Each row is one of 10 point defects in crystals that contain boron. The columns hold density of states near the Fermi level and change in volume per atom. The values come from PBEsol calculations run in VASP 6.6.1.

```
crystal   crystal structure                                             defect  DOS within 0.4 eV of the Fermi level (states/eV per atom)  change in volume (%)
Mo5B6                  Cmmm                                              20% V                                                        0.4                −2.325
SrZrB4C4               P4/m                          Y-doped, cell of 40 atoms                                                        0.1                −1.498
LaB6                  Pm-3m                         Hf-doped, cell of 28 atoms                                                        0.1                −1.105
YB6                   Pm-3m                         Hf-doped, cell of 56 atoms                                                        0.1                −0.586
YNi4B                P6/mmm                                              25% C                                                        0.6                −0.487
RhB               NiAs type                          C-doped, cell of 32 atoms                                                        0.2                −0.060
AlMoB                  Cmcm                         Ga-doped, cell of 30 atoms                                                        0.2                −0.056
AlBP2                  C2/m                                           6.25% Ge                                                        0.1                 0.181
NbB2                 P6/mmm  6.25% C, +1.2% biaxial strain in the (0001) plane                                                        0.3                 0.314
CrB4                   Pnnm                                            12.5% S                                                        0.3                19.850
```

Sorting by density of states near the Fermi level gives no clear order in change in volume per atom. The change in volume per atom ranges from −2.325 % for Mo5B6 with 20% V to 19.850 % for CrB4 with 12.5% S.